Formation energy, lattice parameter a and density of crystals of space group Pmmn that contain selenium, calculated values

Using PBEsol in VASP, we calculated the formation energy, lattice parameter a and density of 12 crystals of space group Pmmn that contain selenium, which the table below summarizes. The column of mean atomic mass is determined by the formula, not by the calculations.

| crystal | formation energy (eV/atom) | mean atomic mass (u) | a (Å) | density (g/cm³) |
|---|---|---|---|---|
| V2SeS | -0.8524 | 53.2 | 3.209 | 6.277 |
| Zn2SeS | -0.4686 | 60.4 | 3.617 | 5.875 |
| Mg2SeS | -1.3675 | 39.9 | 3.751 | 3.531 |
| Fe2TeSe | -0.0574 | 79.6 | 3.879 | 8.282 |
| Cd2SeS | -0.4946 | 84.0 | 3.894 | 6.623 |
| Hg2SeS | -0.0756 | 128.1 | 3.920 | 9.813 |
| Pb2SeS | -0.5383 | 131.4 | 4.237 | 8.056 |
| ZrHfSe4 | -1.0673 | 97.6 | 4.572 | 7.020 |
| Na4SeS | -1.0497 | 33.8 | 4.689 | 2.317 |
| Ta2Se5 | -0.3707 | 108.1 | 4.751 | 5.789 |
| V2Se5 | -0.2753 | 71.0 | 4.824 | 4.753 |
| Nb2Se5 | -0.3875 | 83.0 | 4.839 | 4.726 |

A higher mean atomic mass is, in most cases, accompanied by a higher density. The trend does not hold for Ta2Se5 and Fe2TeSe. Although the mean atomic mass of Ta2Se5 is higher (108.1 u compared with 79.6 u), its density is lower, at 5.789 g/cm³ against 8.282 g/cm³.

Although the atoms of Ta2Se5 are heavier on average, its volume per atom of 31.0 Å³, compared with 16.0 Å³ for Fe2TeSe, gives it the lower density. The density spans from 2.317 g/cm³ for Na4SeS to 9.813 g/cm³ for Hg2SeS.